Below are maximum gap near the Fermi level, distance to the site's neighbours and change in volume per atom of 9 point defects in crystals that contain selenium. We calculated them with the unnamed plane-wave code at the r2SCAN+D3(BJ) level.

| crystal | crystal structure | defect | max. gap near the Fermi level (eV) | mean distance to neighbours (Å) | change in volume (%) |
|---|---|---|---|---|---|
| MoSe2 | P6_3/mmc | C-doped, cell of 24 atoms | 0.39 | 2.02 | -0.879 |
| SnSeS | P3m1 | Br-doped, cell of 27 atoms | 1.25 | 2.90 | 2.958 |
| AlCuSe2 | I-42d | Br-doped, cell of 32 atoms | 0.93 | 3.15 | 1.523 |
| Bi2Sb2Te3Se3 | R3m | As-doped, cell of 40 atoms | 0.22 | 2.74 | -1.833 |
| InSe | P6_3/mmc | Be-doped, cell of 32 atoms | 0.22 | 2.47 | -0.696 |
| GaIn3Te2Se2 | P3m1 | 8.33% Si | 0.43 | 2.56 | -1.096 |
| Se | P3_221 | 11.1% Bi | 0.54 | 2.76 | 0.150 |
| AlCuSeS | Cm | Sb-doped, −2.25% biaxial strain in the (11-20) plane, cell of 36 atoms | 0.76 | 2.56 | 0.594 |
| Bi2Se3 | R-3m | Ca-doped, cell of 35 atoms | 0.89 | 2.95 | -1.083 |

Where the distance to the site's neighbours is larger, the maximum gap near the Fermi level is usually larger too. The tendency does not hold for As-doped Bi2Sb2Te3Se3 compared with C-doped MoSe2. As-doped Bi2Sb2Te3Se3 has the larger distance to the site's neighbours, 2.74 Å against 2.02 Å. Its maximum gap near the Fermi level of 0.22 eV is still smaller than the 0.39 eV of C-doped MoSe2.